We calculated the band gap and volume per atom of 14 crystals that contain oxygen with SCAN. The calculations used GPAW. The table gives the results.

| crystal | structure | band gap (eV) | volume per atom (Å³) |
|---|---|---|---|
| Lu2O3 | P-3m1 | 4.422 | 12.575 |
| SrHfO3 | cubic perovskite | 4.297 | 13.880 |
| SrZrO3 | cubic perovskite | 3.960 | 14.123 |
| BaCaZr2O6 | Fm-3m | 3.845 | 14.280 |
| Sr2HfPbO6 | I4/m | 2.973 | 14.068 |
| LiAlO2 | P3m1 | 2.737 | 9.983 |
| MgCdSn2O6 | R3 | 2.464 | 11.996 |
| SrTiO3 | P4mm | 2.314 | 11.952 |
| AlAgO2 | P6_3/mmc | 1.852 | 11.023 |
| ZrTeO | half-Heusler | 0.888 | 21.257 |
| Rb3AuO | Pm-3m | 0.219 | 33.198 |
| ReO3 | ReO3 type | 0.000 | 13.052 |
| Sr2HfRuO6 | I4/m | 0.000 | 12.829 |
| BaScO3 | cubic perovskite | 0.000 | 14.560 |

The volume per atom does not follow the band gap in any clear way here.